Table of maximum gap near the Fermi level and substitution energy for nitrogen-doped crystals

10 nitrogen-doped crystals with their maximum gap near the Fermi level and substitution energy, calculated with PBE in GPAW.

| crystal | crystal structure | defect | max. gap near the Fermi level (eV) | substitution energy (eV) |
|---|---|---|---|---|
| TiO2 | P4_2/mnm | N-doped, cell of 24 atoms | 1.13 | 4.955 |
| Zr3HfO8 | I-42m | N-doped, cell of 24 atoms | 2.75 | 5.538 |
| BaSrTi2O6 | P4mm | N-doped, cell of 40 atoms | 1.53 | 5.269 |
| ZrHf2TiO8 | Pm | N-doped, cell of 24 atoms | 2.37 | 5.557 |
| Al2O3 | R-3c | N-doped, cell of 40 atoms | 4.23 | 5.471 |
| SiO2 | P3_221 | N-doped, cell of 27 atoms | 3.99 | 5.170 |
| MgZn5O6 | P3m1 | N-doped, cell of 48 atoms | 0.68 | 5.644 |
| ZnO | wurtzite | N-doped, cell of 36 atoms | 0.56 | 4.558 |
| Si5SnC6 | R3 | N-doped, cell of 24 atoms | 2.39 | 0.835 |
| Mg2Se3C2O3 | C2 | N-doped, cell of 30 atoms | 1.41 | 3.350 |

- Of all entries, N-doped MgZn5O6 has the highest substitution energy and N-doped Si5SnC6 the lowest substitution energy, with 5.644 eV and 0.835 eV.
- In this table, maximum gap near the Fermi level does not follow substitution energy in any clear way.
- For N-doped BaSrTi2O6 and N-doped SiO2, substitution energy is nearly equal at 5.269 eV and 5.170 eV, yet maximum gap near the Fermi level is 1.53 eV and 3.99 eV.

Neutral defects only, with energies taken relative to the pure elements as the source and sink of atoms.